For 13 crystals that contain nickel, net spin moment per atom, degree of spin polarisation near the Fermi level and mean nearest-neighbour distance were computed at the PBEsol level using VASP and are summarized in the table.

<table>
<tr><th>crystal</th><th>structure</th><th>net moment per atom (μB)</th><th>degree of spin polarisation (%)</th><th>mean nearest-neighbour distance (Å)</th></tr>
<tr><td>Fe6CoNi</td><td>P4/mmm</td><td>2.2</td><td>38.6</td><td>2.424</td></tr>
<tr><td>Fe2CoNi</td><td>Pmma</td><td>1.8</td><td>28.8</td><td>2.466</td></tr>
<tr><td>Fe3NiPdPt</td><td>P4mm</td><td>1.7</td><td>70.5</td><td>2.484</td></tr>
<tr><td>Co3Ni</td><td>I4/mmm</td><td>1.4</td><td>71.0</td><td>2.443</td></tr>
<tr><td>Fe2Ni2N</td><td>P4/mmm</td><td>1.2</td><td>59.2</td><td>2.005</td></tr>
<tr><td>GdNi2Si3</td><td>P6/mmm</td><td>1.1</td><td>18.5</td><td>2.476</td></tr>
<tr><td>CoNi6Pt</td><td>Fm-3m</td><td>0.7</td><td>76.8</td><td>2.503</td></tr>
<tr><td>Ni2PdPt</td><td>P2/m</td><td>0.5</td><td>67.4</td><td>2.594</td></tr>
<tr><td>CoNiPt4Ru2</td><td>R-3m</td><td>0.5</td><td>18.5</td><td>2.545</td></tr>
<tr><td>NiPd3</td><td>P6_3/mmc</td><td>0.5</td><td>64.2</td><td>2.651</td></tr>
<tr><td>NiCu2WO6</td><td>R3</td><td>0.4</td><td>69.4</td><td>1.934</td></tr>
<tr><td>AlNi6Pd</td><td>P4/mmm</td><td>0.3</td><td>55.4</td><td>2.486</td></tr>
<tr><td>HfVNi6</td><td>P-6m2</td><td>0.1</td><td>19.9</td><td>2.481</td></tr>
</table>

Within this table, net spin moment per atom does not follow degree of spin polarisation near the Fermi level in any evident way.